Crystals that contain zirconium: shear modulus, elastic constant C13 and elastic constant C12

The table below gives shear modulus, elastic constant C13 and elastic constant C12 for 11 crystals that contain zirconium, all calculated with PET-OMAD-S using UPET 0.3.1. Keep in mind that some of these crystals exist only on paper. Whether all of them can be made is not something these calculations show.

```
crystal      structure  shear modulus (GPa)  C13 (GPa)  C12 (GPa)
Zr2NbC2N         P-3m1                153.6     156.79     135.37
Zr3Hf2C5          R-3m                149.3     144.62     118.54
ZrHf2C2N         P-3m1                163.2     140.92     124.34
ZrTaGe2           R-3m                 57.0     117.86      84.50
Zr3Mo3Si2          R32                 79.7     112.31     115.25
YZrN2             R-3m                142.2     111.20      89.94
ZrTaCN          P4/mmm                140.4     109.72     251.75
ZrTa2C3         I4/mmm                156.7     105.00     243.32
Zr3C2             R-3c                 80.4      93.42     128.03
ZrTiSi2          P-6m2                 65.7      91.58      95.92
Ba3Zr2Te3S4       I4mm                 16.6      26.18      10.68
```

I see a general tendency for a higher shear modulus to go with a higher elastic constant C12. One case against the trend: for ZrHf2C2N the shear modulus is 163.2 GPa and the elastic constant C12 is 124.34 GPa, for ZrTaCN the shear modulus is 140.4 GPa and the elastic constant C12 is 251.75 GPa. The higher shear modulus here comes with the lower elastic constant C12.